# Computed Fermi velocity, minimum optical phonon frequency and maximum zone-centre phonon frequency without LO shift for crystals that contain copper

This table brings together 11 crystals that contain copper and reports their Fermi velocity, minimum optical phonon frequency and maximum zone-centre phonon frequency without LO shift, which we compute with r2SCAN in VASP.

| crystal | structure | mean Fermi velocity (×10⁵ m/s) | min. optical phonon at Γ (cm⁻¹) | max. phonon at Γ, no LO shift (cm⁻¹) |
|---|---|---|---|---|
| CuSe | P4_2/mmc | 7.41 | 94 | 245 |
| InCuPt2 | P4/mmm | 6.66 | 96 | 193 |
| InCu2Ag | F-43m | 13.40 | 111 | 172 |
| In2Cu | antifluorite | 13.15 | 123 | 154 |
| Cu3Au | Cu3Au type | 9.15 | 126 | 221 |
| CuS | P4_2/mmc | 6.33 | 128 | 343 |
| AlCu2W | P4/mmm | 7.40 | 131 | 312 |
| TiAlCu2 | P4/mmm | 5.88 | 144 | 292 |
| NbAlCu2 | P4/mmm | 5.13 | 147 | 298 |
| CuRu | P4/mmm | 3.89 | 155 | 254 |
| NiCu | P4/mmm | 3.24 | 200 | 286 |

NiCu has the lowest Fermi velocity of the set and InCu2Ag the highest, with 3.24 ×10⁵ m/s and 13.40 ×10⁵ m/s. The minimum optical phonon frequency and the Fermi velocity mostly move in opposite directions in this table. Cu3Au and InCuPt2 run against this trend: Cu3Au has the higher minimum optical phonon frequency (126 cm⁻¹ against 96 cm⁻¹), yet its Fermi velocity is higher, 9.15 ×10⁵ m/s against 6.66 ×10⁵ m/s. A mean Fermi velocity of 11.07 ×10⁵ m/s characterizes the 3 crystals that contain indium, while the remaining crystals average 6.05 ×10⁵ m/s.